**Change in volume per atom and distance to the site's neighbours for a set of point defects in crystals that contain aluminium**

Below are 15 point defects in crystals that contain aluminium with their change in volume per atom and distance to the site's neighbours, all calculated with PET-OMat-S using UPET 0.3.1.

```
crystal      crystal structure                                         defect  change in volume (%)  mean distance to neighbours (Å)
AlIr                 CsCl type                                       3.12% Pb                  1.50                             2.72
Al2Ga2InSb5                R3m                                         20% Ge                 -3.90                             2.58
AlBN2                     P3m1  25% C, −1% biaxial strain in the (0001) plane                  2.77                             1.82
AlGaAsP                   P3m1                      S-doped, cell of 36 atoms                 -0.66                             2.47
AlInCu                    Ima2                                         25% Zn                 -0.63                             2.81
Al13Os4                   C2/m                                       7.69% Sn                  2.70                             2.94
Al2GaP3                     Cm                                       12.5% Zn                  0.14                             2.38
Ti4AlSi3                I4/mmm                                       16.7% As                  1.45                             2.78
AlGa3PN3                    Cm                                       16.7% Zn                 -1.60                             2.14
ZnAl2Se4                   I-4                                         25% Ge                  2.47                             2.57
AlIn4P5                    R3m                     Cd-doped, cell of 30 atoms                  0.08                             2.56
AlAs               zinc blende                                       12.5% Zn                 -0.07                             2.48
Sc2AlN3                   C2/m                                       6.25% Sr                  2.37                             2.39
Al6Co3AgRu2              P-3m1                                       16.7% Cd                  5.80                             2.95
GaAlAs2                    R3m                                       12.5% Sn                  1.73                             2.64
```

At 5.80 %, the change in volume per atom of Al6Co3AgRu2 with 16.7% Cd is the largest. At -3.90 %, that of Al2Ga2InSb5 with 20% Ge is the smallest. In this table, distance to the site's neighbours and change in volume per atom show no clear relation. Split the table: 3 crystals contain indium, with a mean change in volume per atom of -1.48 %. The others average 1.55 %. Al2Ga2InSb5 with 20% Ge and ZnAl2Se4 with 25% Ge nearly match in distance to the site's neighbours (2.58 Å, 2.57 Å). In change in volume per atom they clearly do not (-3.90 %, 2.47 %).